## Calculated distance to the site's neighbours, change in volume per atom and substitution energy for manganese-doped crystals

Below are the distance to the site's neighbours, change in volume per atom and substitution energy of 7 manganese-doped crystals. They were calculated with MACE, using MACE-MPA-0.

| crystal | crystal structure | defect | mean distance to neighbours (Å) | change in volume (%) | substitution energy (eV) |
|---|---|---|---|---|---|
| Ti | fcc | Mn-doped, cell of 27 atoms | 2.87 | -1.01 | 0.27 |
| Fe | bcc | Mn-doped, cell of 32 atoms | 2.49 | -0.41 | 0.31 |
| Ru2SiGe | P2_1 | Mn-doped, cell of 32 atoms | 2.73 | -0.72 | 0.09 |
| CoNi3Si8 | Pm-3m | Mn-doped, cell of 24 atoms | 2.34 | 0.05 | 0.36 |
| TiAg | P4/nmm | Mn-doped, cell of 32 atoms | 2.87 | -0.61 | 0.60 |
| InNi3 | Cu3Au type | Mn-doped, cell of 32 atoms | 2.56 | -1.60 | -0.17 |
| AlRh | CsCl type | Mn-doped, cell of 32 atoms | 2.64 | 0.44 | 1.38 |

Crystals with a higher substitution energy mostly had a larger change in volume per atom as well. Against this tendency, the change in volume per atom of Mn-doped Ti (-1.01 %) was smaller than that of Mn-doped Ru2SiGe (-0.72 %), even though its substitution energy was higher (0.27 eV against 0.09 eV). At 0.44 %, Mn-doped AlRh showed the largest change in volume per atom of the table. Mn-doped InNi3 showed the smallest change in volume per atom, at -1.60 %. Each defect was neutral, and its energy was calculated for atoms exchanged with the pure elements.